### Worked example: density, lattice parameter a, Fermi velocity and formation energy of crystals with the zinc-blende structure that contain antimony

The table below lists the density, lattice parameter a, Fermi velocity and formation energy of 6 crystals with the zinc-blende structure that contain antimony, all calculated with PBE in VASP.

```
crystal  density (g/cm³)   a (Å)  mean Fermi velocity (×10⁵ m/s)  formation energy (eV/atom)
PdSb               6.982  6.0099                           7.770                      -0.046
NiSb               6.446  5.7077                           6.626                       0.182
CdSb               5.559  6.5406                           5.753                       0.177
BiSb               6.025  7.1442                           5.163                       0.228
GeSb               4.796  6.4569                           4.349                       0.285
NaSb               2.816  6.9893                           2.961                       0.604
```

Here the formation energy and the Fermi velocity tend to move in opposite directions. Not every pair follows this. Although NiSb has a higher formation energy than CdSb (0.182 eV/atom against 0.177 eV/atom), its Fermi velocity is higher (6.626 ×10⁵ m/s against 5.753 ×10⁵ m/s). The highest Fermi velocity in the table is that of PdSb, at 7.770 ×10⁵ m/s. At the other end stands NaSb, with 2.961 ×10⁵ m/s.